Computed exciton binding energies for crystals of three elements

Listed below are the exciton binding energies of 7 crystals of three elements, as calculated in VASP with HSE06+BSE. The crystal structures used in these calculations had previously been relaxed with r2SCAN+rVV10. The mean atomic mass listed in the table is not a result of the calculations but follows directly from the chemical formula.

| crystal | structure | mean atomic mass (u) | binding energy of the lowest direct exciton (eV) |
|---|---|---|---|
| ZnH6C2 | P2_1/c | 10.6 | 1.397 |
| HCCl2 | P2_1/c | 21.0 | 2.252 |
| GaB2N3 | Amm2 | 22.2 | 0.472 |
| ScFeO3 | P4mm | 29.8 | 0.728 |
| SnHCl2 | P2_1/c | 47.7 | 0.976 |
| BiFeO3 | P4mm | 62.6 | 0.382 |
| GePb5O8 | P-1 | 88.3 | 0.419 |

On the whole, the mean atomic mass is lower where the exciton binding energy is larger. SnHCl2 departs from this tendency: its exciton binding energy is larger than that of GaB2N3 (0.976 eV against 0.472 eV), yet its mean atomic mass is higher (47.7 u against 22.2 u). Separating the 3 crystals that contain hydrogen from the remainder gives mean values of the exciton binding energy of 1.542 eV and 0.500 eV, respectively.